This table collects calculated values of band gaps for 8 crystals that contain germanium. The calculations used PBE+D2 as implemented in Quantum ESPRESSO 7.5. All structures had already been relaxed with PBE+D3(BJ). The calculations here used those structures. The mean atomic mass comes straight from the formula. It is not an output of the calculations. With PBE+D2, calculated band gaps usually come out below the measured ones.

| crystal | mean atomic mass (u) | band gap (eV) |
|---|---|---|
| MoGeN2F4 (Amm2) | 34 | 2.66 |
| Ge2CO2 (I-4m2) | 38 | 1.46 |
| GeS2 (P4_2/nmc) | 46 | 1.04 |
| MoGeAs2F4 (Amm2) | 49 | 0.83 |
| CoAg2GeO4 (P-3m1) | 51 | 0.00 |
| Ge2Sn2SeS7 (P3m1) | 57 | 0.00 |
| GeSe2 (CdI2 type) | 77 | 0.00 |
| GaGeTe (R-3m) | 90 | 0.00 |

The band gap and the mean atomic mass tend to move in opposite directions in this table. A crystal with a larger band gap will most often have a lower mean atomic mass. A few may break the pattern.